### Table of density and volume per atom, crystals that contain silicon

For 11 crystals that contain silicon, density and volume per atom were computed. The method was PBE, and the program was VASP. The table shows the results. Unlike the other values, the mean atomic mass is fixed by the formula.

<table>
<tr><th>crystal</th><th>mean atomic mass (u)</th><th>density (g/cm³)</th><th>volume per atom (Å³)</th></tr>
<tr><td>Lu2Si2O (I4/mmm)</td><td>84.4</td><td>8.3</td><td>16.99</td></tr>
<tr><td>RuSi (P2_13)</td><td>64.6</td><td>8.1</td><td>13.28</td></tr>
<tr><td>SiGe3Sn2 (P-3m1)</td><td>80.6</td><td>6.2</td><td>21.70</td></tr>
<tr><td>HfSiO4 (P2/m)</td><td>45.1</td><td>6.1</td><td>12.22</td></tr>
<tr><td>HfSi3O8 (P2)</td><td>32.6</td><td>6.1</td><td>8.92</td></tr>
<tr><td>SiGeB (P6/mmm)</td><td>37.2</td><td>4.6</td><td>13.52</td></tr>
<tr><td>Ti3PdSi (Pm-3m)</td><td>55.6</td><td>4.4</td><td>20.85</td></tr>
<tr><td>Si5Ge2 (P4mm)</td><td>40.8</td><td>3.9</td><td>17.58</td></tr>
<tr><td>La2SiF2 (P4mm)</td><td>68.8</td><td>3.7</td><td>30.84</td></tr>
<tr><td>Si2Ge2P (P6/mmm)</td><td>46.5</td><td>3.1</td><td>24.91</td></tr>
<tr><td>BaGaSiCl (Pmmm)</td><td>67.6</td><td>2.8</td><td>39.98</td></tr>
</table>

The density is highest for Lu2Si2O (8.3 g/cm³) and lowest for BaGaSiCl (2.8 g/cm³). Crystals with a larger volume per atom mostly have a lower density. Lu2Si2O and HfSi3O8 break the trend. The volume per atom is larger for Lu2Si2O (16.99 Å³) than for HfSi3O8 (8.92 Å³). The density is higher for Lu2Si2O (8.3 g/cm³) than for HfSi3O8 (6.1 g/cm³). Mean atomic mass: 84.4 u for Lu2Si2O, 32.6 u for HfSi3O8. This difference outweighs the larger volume per atom of Lu2Si2O. So Lu2Si2O is denser. Density is mean atomic mass over volume per atom. A further exception follows. SiGe3Sn2 has a larger volume per atom than SiGeB (21.70 Å³ against 13.52 Å³). Its density is higher (6.2 g/cm³ against 4.6 g/cm³). The atoms of SiGe3Sn2 take up more room than those of SiGeB. Yet SiGe3Sn2 is denser. The reason is mass. The mean atomic mass is 80.6 u for SiGe3Sn2 and 37.2 u for SiGeB. Density equals mean atomic mass divided by volume per atom. The volume per atom is almost equal for RuSi (13.28 Å³) and SiGeB (13.52 Å³). The density is not: 8.1 g/cm³ for RuSi, 4.6 g/cm³ for SiGeB. For the 3 crystals that contain oxygen, the density averages 6.8 g/cm³. For the remaining crystals it averages 4.6 g/cm³. Volumes from PBE are usually slightly too large. So the densities are slightly too low.